Crystals that contain tin compared by formation energy and density

Here 11 crystals that contain tin appear with their formation energy and density, each computed with PBEsol using VASP 6.6.1.

| crystal | structure | formation energy (eV/atom) | density (g/cm³) |
|---|---|---|---|
| BaCaSn2O6 | I-42m | −2.2937 | 6.34 |
| GeSn3O8 | C2/m | −1.7535 | 6.71 |
| Ba2ZrSnSe6 | P4/mmm | −1.2109 | 5.51 |
| TaSnS2 | P6_3/mmc | −0.9397 | 7.41 |
| Sn4S7O | R3m | −0.5524 | 4.50 |
| CeNiSn | P6_3/mmc | −0.5279 | 8.34 |
| GeSnSe2 | Cmc2_1 | −0.3186 | 5.91 |
| Fe6Si3GeSn2 | P-6m2 | −0.2696 | 7.25 |
| Ge4SnSe4S | C2/m | −0.2673 | 5.72 |
| Ge2SnPb3 | P3m1 | 0.2371 | 7.32 |
| Ge2Sn | antifluorite | 0.3472 | 5.91 |

The table reveals no clear link between the density and the formation energy. The density barely separates TaSnS2 (7.41 g/cm³) from Ge2SnPb3 (7.32 g/cm³), while the formation energy does: −0.9397 eV/atom against 0.2371 eV/atom. Averaged over the 3 crystals that contain oxygen, the formation energy is −1.5332 eV/atom. The remaining crystals average −0.3687 eV/atom.